## Mean nearest-neighbour distance, formation energy and density of crystals that contain gallium

Calculations with PET-OMAD-S+D3(BJ) in UPET 0.3.1 supplied the mean nearest-neighbour distance, formation energy and density shown for the 16 crystals that contain gallium in this table. Mean atomic masses are listed for reference. They follow from the formulas rather than from the calculations.

| crystal | structure | mean nearest-neighbour distance (Å) | formation energy (eV/atom) | density (g/cm³) | mean atomic mass (u) |
|---|---|---|---|---|---|
| Ga2InN3 | Cmc2_1 | 1.97 | -0.47 | 6.6 | 49.38 |
| Ga5In3N8 | P3m1 | 1.98 | -0.38 | 6.6 | 50.32 |
| GaAg2BTe2Se2 | C2 | 2.29 | -0.05 | 6.4 | 88.68 |
| GaInSbAs | P3m1 | 2.53 | -0.05 | 5.8 | 95.31 |
| Ga5SbAs4 | Cm | 2.44 | -0.22 | 5.6 | 77.01 |
| Y2Sc3GaN6 | C2/m | 2.21 | -1.75 | 5.5 | 38.87 |
| Ga4As2PN | Aem2 | 2.13 | -0.30 | 5.4 | 59.21 |
| Sc2GaN3 | I4/mmm | 2.13 | -1.54 | 5.4 | 33.61 |
| AlGa3In2As6 | P31m | 2.45 | -0.22 | 5.3 | 76.28 |
| Ga6As5P | P3m1 | 2.40 | -0.28 | 5.3 | 68.66 |
| GaInAsP | Cm | 2.41 | -0.20 | 5.2 | 72.61 |
| ScAl4GaIn2N8 | Cm | 1.92 | -1.02 | 4.9 | 35.27 |
| ScAl3Ga4N8 | Pm | 1.91 | -1.12 | 4.8 | 32.30 |
| GaInP2 | Amm2 | 2.39 | -0.24 | 4.6 | 61.62 |
| Al2Ga4P3N3 | C222 | 2.03 | -0.54 | 4.4 | 38.98 |
| GaAl3As4 | P-43m | 2.43 | -0.33 | 4.2 | 56.29 |

A near match in mean atomic mass (38.87 u for Y2Sc3GaN6, 38.98 u for Al2Ga4P3N3) does not carry over to the formation energy, which is -1.75 eV/atom for Y2Sc3GaN6 and -0.54 eV/atom for Al2Ga4P3N3. There is a broad tendency for the formation energy to follow the mean atomic mass, so that a higher mean atomic mass mostly comes with a higher formation energy. Compare Y2Sc3GaN6 with ScAl3Ga4N8. The former has the higher mean atomic mass, 38.87 u against 32.30 u, but its formation energy is lower, -1.75 eV/atom against -1.12 eV/atom. A mean formation energy of -1.36 eV/atom is found for the 4 crystals that contain scandium, compared with -0.27 eV/atom for all other entries.